The table below lists the mean nearest-neighbour distance and Young's modulus of 9 crystals that contain ruthenium, as calculated with PET-MAD-S 1.6+D3(BJ) in UPET.

| crystal | structure | mean nearest-neighbour distance (Å) | Young's modulus (GPa) |
|---|---|---|---|
| Ru2SiGe | P2_1 | 2.399 | 189 |
| TaRuAs | half-Heusler | 2.558 | 191 |
| Ru4Si3Ge | R3 | 2.386 | 192 |
| RuSb2 | Pnnm | 2.637 | 207 |
| Ru4Ge3C | R3 | 2.173 | 214 |
| TaRuP | half-Heusler | 2.522 | 215 |
| RuAs2 | Pnnm | 2.443 | 280 |
| RuP2 | Pnnm | 2.260 | 301 |
| Al4RuOs | C2/m | 2.580 | 309 |

For the crystals listed here, the Young's modulus cannot be predicted from the mean nearest-neighbour distance in any clear way. Along RuP2 301 GPa, RuAs2 280 GPa, RuSb2 207 GPa, where one element moves down its group while the rest is kept fixed, the Young's modulus decreases steadily. A mean Young's modulus of 198 GPa is obtained for the 3 crystals that contain germanium, and one of 250 GPa for the rest.